I calculated the density of states near the Fermi level and Fermi velocity of 9 crystals that contain tin with revPBE, using SIESTA, and collect the results in the table below. Before these calculations, I had relaxed all structures with PBE. Unlike the other columns, the mean atomic mass is not a result of the calculations but is fixed by the formula.

| crystal | DOS within 0.2 eV of the Fermi level (states/eV per atom) | mean Fermi velocity (×10⁵ m/s) | mean atomic mass (u) |
|---|---|---|---|
| CuRh2Sn (Heusler) | 0.4 | 5.06 | 97.02 |
| MnRh2Sn (Heusler) | 0.5 | 4.38 | 94.87 |
| VInSnC (P3m1) | 0.8 | 2.96 | 74.12 |
| VGaSnC (P3m1) | 0.6 | 2.92 | 62.85 |
| VTlSnC (P3m1) | 0.6 | 2.51 | 96.51 |
| VSnBC (P3m1) | 0.6 | 2.49 | 48.12 |
| TiVSnC (P3m1) | 0.9 | 1.86 | 57.38 |
| Ti3Sn (Cu3Au type) | 1.4 | 1.84 | 65.58 |
| NiRh2Sn (Heusler) | 1.3 | 1.76 | 95.81 |

The density of states near the Fermi level and the Fermi velocity broadly run against each other in this table. A higher density of states near the Fermi level usually comes with a lower Fermi velocity. This does not hold for VInSnC and VTlSnC. Although VInSnC has the higher density of states near the Fermi level (0.8 states/eV per atom against 0.6 states/eV per atom), its Fermi velocity (2.96 ×10⁵ m/s) is higher than that of VTlSnC (2.51 ×10⁵ m/s). The series VGaSnC 2.92 ×10⁵ m/s, VInSnC 2.96 ×10⁵ m/s, VTlSnC 2.51 ×10⁵ m/s differs only in one element, taken down a group, but the Fermi velocity shows no steady trend along it. I find the highest Fermi velocity for CuRh2Sn (5.06 ×10⁵ m/s) and the lowest Fermi velocity for NiRh2Sn (1.76 ×10⁵ m/s). Averaged over the 3 crystals that contain rhodium, the Fermi velocity is 3.73 ×10⁵ m/s. For the other crystals the mean is 2.43 ×10⁵ m/s.